Crystals of three elements and their mean nearest-neighbour distance and density

This table collects calculated mean nearest-neighbour distance and density for 7 crystals of three elements, obtained with PBE as implemented in Quantum ESPRESSO.

\begin{tabular}{lrrr}
\hline
crystal & structure & mean nearest-neighbour distance (Å) & density (g/cm³) \\
\hline
ZrGeO4 & P4/nbm & 1.8768 & 6.0 \\
Pb2SeS & Pmmm & 3.0250 & 7.6 \\
Cd2SiO4 & I4/mmm & 1.9486 & 7.0 \\
Ni3PtSi8 & P4/mmm & 2.3794 & 5.8 \\
Sc4Ti3O12 & R-3 & 2.0015 & 4.1 \\
Cs2PbO3 & Cmc2\_1 & 2.4335 & 6.1 \\
RbLi2I3 & Immm & 2.9950 & 3.7 \\
\hline
\end{tabular}

Of all entries, Pb2SeS has the largest mean nearest-neighbour distance (3.0250 Å) and ZrGeO4 the smallest (1.8768 Å). No clear connection between mean nearest-neighbour distance and density appears in these data. For Pb2SeS and RbLi2I3, the mean nearest-neighbour distance is nearly identical (3.0250 Å, 2.9950 Å), while the density is 7.6 g/cm³ and 3.7 g/cm³ respectively.